Calculated gap between filled and empty levels, defect formation energy and outward shift of the neighbours for point defects in crystals that contain silicon

This entry covers 6 point defects in crystals that contain silicon. Their gap between filled and empty levels, defect formation energy and outward shift of the neighbours come from PBE calculations run in the unnamed code.

\begin{tabular}{lrrrrr}
\hline
crystal & crystal structure & defect & gap between filled and empty levels (eV) & defect formation energy (eV) & mean outward shift of neighbours (Å) \\
\hline
TiSiC2 & Cm & Ti vacancy (site 5 of 5), cell of 39 atoms & 0.468 & 4.94 & 0.376 \\
Mg2SiO4 & spinel & Mg-on-Si antisite, cell of 56 atoms & 0.000 & 6.20 & 0.272 \\
SiC & wurtzite & Si vacancy, cell of 47 atoms & 0.000 & 7.26 & 0.172 \\
Si2GeSn & P-4m2 & Ge-on-Si antisite, cell of 32 atoms & 0.033 & -0.14 & 0.043 \\
MoSi2 & P6\_222 & Si vacancy, cell of 26 atoms & 0.000 & 1.68 & -0.046 \\
Si3GeO8 & P2/m & Si-on-Ge antisite, cell of 48 atoms & 3.632 & -3.17 & -0.076 \\
\hline
\end{tabular}

In general, where the gap between filled and empty levels is larger, the defect formation energy is lower, with some exceptions. It does not hold for the Ti vacancy in TiSiC2 and the Ge-on-Si antisite in Si2GeSn. Here the crystal with the larger gap between filled and empty levels, the Ti vacancy in TiSiC2 (0.468 eV against 0.033 eV), is also the one whose defect formation energy is higher (4.94 eV against −0.14 eV). The defects are neutral, and their energies are for atoms exchanged with the pure elements.